Calculated values of the volume per atom and maximum zone-centre phonon frequency without LO shift are presented for 7 crystals of four elements. The calculations were carried out with SevenNet at the SevenNet-l3i5 level.

```
crystal,structure,volume per atom (Å³),"max. phonon at Γ, no LO shift (cm⁻¹)"
KLaHf2Se6,P4/mmm,28.184,266.62
CaCuTeO,Pmmm,22.455,519.81
TaBiN2Cl2,Cmmm,18.844,789.25
LaSn2PbO6,R32,14.622,427.73
Hf3Mo3Si2C4,P-3m1,13.241,618.99
TaGaSn2O6,P4/mmm,12.821,727.57
Al2Ga2GeO8,C2/m,10.625,797.11
```

On the whole, the data show an inverse tendency, with a lower maximum zone-centre phonon frequency without LO shift mostly found alongside a larger volume per atom. One exception is TaBiN2Cl2 relative to Hf3Mo3Si2C4. The volume per atom is 18.844 Å³ for TaBiN2Cl2 and 13.241 Å³ for Hf3Mo3Si2C4, but the maximum zone-centre phonon frequency without LO shift of TaBiN2Cl2, 789.25 cm⁻¹, is higher than the 618.99 cm⁻¹ of Hf3Mo3Si2C4. Values of the maximum zone-centre phonon frequency without LO shift range from 266.62 cm⁻¹ for KLaHf2Se6 to 797.11 cm⁻¹ for Al2Ga2GeO8.